Calculated formation energy, elastic constant C33, elastic constant C13 and shear modulus of crystals of two elements

Calculations with optB88-vdW in VASP supply the formation energy, elastic constant C33, elastic constant C13 and shear modulus of 9 crystals of two elements, and these values make up the table below.

```
crystal  structure  formation energy (eV/atom)  C33 (GPa)  C13 (GPa)  shear modulus (GPa)
TiAl        P4/mmm                       -0.42      170.1       84.5                 66.7
Al3Co2       P-3m1                       -0.50      288.9       73.9                 77.5
NbMo2       I4/mmm                       -0.10      396.0      149.2                 95.6
CO2         rutile                       -1.43       16.7        9.7                  4.5
Ta3In       P4/mmm                        0.07      192.7      117.3                 71.4
GeTe           R3m                       -0.14       38.4       20.7                 23.1
Zn3Pt        P-6m2                       -0.19      169.8       83.9                 29.1
Se2C        rutile                        0.70        9.2        6.3                  1.9
NbRe2       I4/mmm                       -0.02      452.1      215.9                122.8
```

Of the crystals in the table, NbRe2 has the highest shear modulus, at 122.8 GPa, and Se2C the lowest, at 1.9 GPa. Ordering the table by shear modulus gives precisely the same sequence of crystals as ordering it by elastic constant C33.